In CP2K, we ran LDA calculations on 8 films that contain aluminium. The table holds the resulting mean nearest-neighbour distance, electron affinity, minimum direct gap and ionisation energy.

| crystal | crystal structure | film | mean nearest-neighbour distance (Å) | electron affinity (eV) | minimum direct gap (eV) | ionisation energy (eV) |
|---|---|---|---|---|---|---|
| Sc2Al3N5(001) | – | 10 Å, Sc at the surface | 2.0041 | 2.6 | 0.3 | 2.89 |
| Y2Al4Ga3N9(010) | – | 14 Å, Y at the surface | 1.9197 | 2.1 | 1.3 | 3.22 |
| Al4Ga3In2N9(010) | – | 14 Å, In at the surface | 1.9114 | 4.5 | 0.4 | 4.93 |
| Al3InBAs5(11-20) | R3m | 7.9 Å | 2.3238 | 4.2 | 1.1 | 5.16 |
| Al2PN(11-20) | P3m1 | 5.2 Å | 1.9471 | 4.1 | 1.6 | 5.49 |
| AlTlSeS(11-20) | R3m | 5.5 Å | 2.4603 | 3.6 | 2.1 | 5.51 |
| Al3AsP2(100) | Pmn2_1 | 9.9 Å | 2.3422 | 4.8 | 1.1 | 5.67 |
| Al2O3(100) | C2/m | 11.6 Å | 1.7719 | 2.6 | 4.7 | 7.16 |

On the whole, the minimum direct gap rises with the ionisation energy: where the ionisation energy is higher, the minimum direct gap is mostly larger too. Al3AsP2(100) and Al2PN(11-20) go against this tendency. The ionisation energy is 5.67 eV for Al3AsP2(100) and 5.49 eV for Al2PN(11-20), so it is higher for Al3AsP2(100), but the minimum direct gap of Al3AsP2(100) is smaller: 1.1 eV compared with 1.6 eV. The minimum direct gap ranges from 0.3 eV for Sc2Al3N5(001) to 4.7 eV for Al2O3(100).